### Calculated values of band gap on the k-point mesh and maximum atomic spin moment for crystals that contain iron

The table lists the band gap on the k-point mesh and maximum atomic spin moment of 14 crystals that contain iron, calculated with PBE+U in VASP 6.6.1. Zero stands for any gap under 0.1 eV.

<table>
<tr><th>crystal</th><th>structure</th><th>gap on the k-point mesh (eV)</th><th>max. spin moment of an atom (μB)</th></tr>
<tr><td>Gd3Fe11B4</td><td>P6/mmm</td><td>0.00</td><td>7.06</td></tr>
<tr><td>MnAl2Fe2O7</td><td>Cc</td><td>2.44</td><td>4.62</td></tr>
<tr><td>Na6Mn2FeO6</td><td>C2/c</td><td>1.02</td><td>4.50</td></tr>
<tr><td>Li4FeF7</td><td>F-43m</td><td>4.21</td><td>4.45</td></tr>
<tr><td>RbK2FeF6</td><td>P2_1/c</td><td>4.15</td><td>4.43</td></tr>
<tr><td>Li2FeO2F</td><td>P-3m1</td><td>1.88</td><td>4.28</td></tr>
<tr><td>Ca2Mg2Fe6O13</td><td>Pm</td><td>0.45</td><td>4.26</td></tr>
<tr><td>Sr2Ti4Fe2O13</td><td>C2/m</td><td>2.48</td><td>4.26</td></tr>
<tr><td>MnCr2FeO6</td><td>C2/c</td><td>1.43</td><td>4.25</td></tr>
<tr><td>Sr3FeCoO6</td><td>R-3c</td><td>2.30</td><td>4.22</td></tr>
<tr><td>FePbBiO5</td><td>C2/m</td><td>0.61</td><td>4.17</td></tr>
<tr><td>Ba5Fe2SbO10</td><td>I4/mmm</td><td>0.00</td><td>4.13</td></tr>
<tr><td>RbK2FeO3</td><td>C2/m</td><td>2.30</td><td>4.12</td></tr>
<tr><td>FeI2O6</td><td>P2_1</td><td>2.38</td><td>3.75</td></tr>
</table>

Ordering the crystals by band gap on the k-point mesh does not produce a recognizable trend in the maximum atomic spin moment. The maximum atomic spin moment is largest for Gd3Fe11B4 (7.06 μB) and smallest for FeI2O6 (3.75 μB).